Results for films with (0001) faces: work function and density of states near the Fermi level

Below are the work function and density of states near the Fermi level of 7 films with (0001) faces. None of these values is measured: each was calculated with r2SCAN, using GPAW. Before these calculations, all structures were relaxed using PBEsol.

```
crystal,crystal structure,film,work function (eV),DOS within 0.2 eV of the Fermi level (states/eV per atom)
LaAu3(0001),–,"7 Å, La at the surface",3.63,0.28
In3Ni2(0001),P-3m1,15.8 Å,4.31,0.32
Cu(0001),hcp,8.2 Å,4.84,0.35
Li3Ga2(0001),R-3m,9.2 Å,4.31,0.40
TaSiGe(0001),P3_212,11.1 Å,4.27,0.64
Ru(0001),–,"8 Å, Ru at the surface",4.99,1.16
Pd(0001),hcp,9.1 Å,5.27,2.05
```

Crystals with a larger work function tend to have a higher density of states near the Fermi level as well, although the trend is not perfect. Compare Cu(0001) with TaSiGe(0001): Cu(0001) has the larger work function (4.84 eV against 4.27 eV) but the lower density of states near the Fermi level (0.35 states/eV per atom against 0.64 states/eV per atom). Pd(0001) has the largest work function in the table, at 5.27 eV, whereas the smallest work function belongs to LaAu3(0001), at 3.63 eV.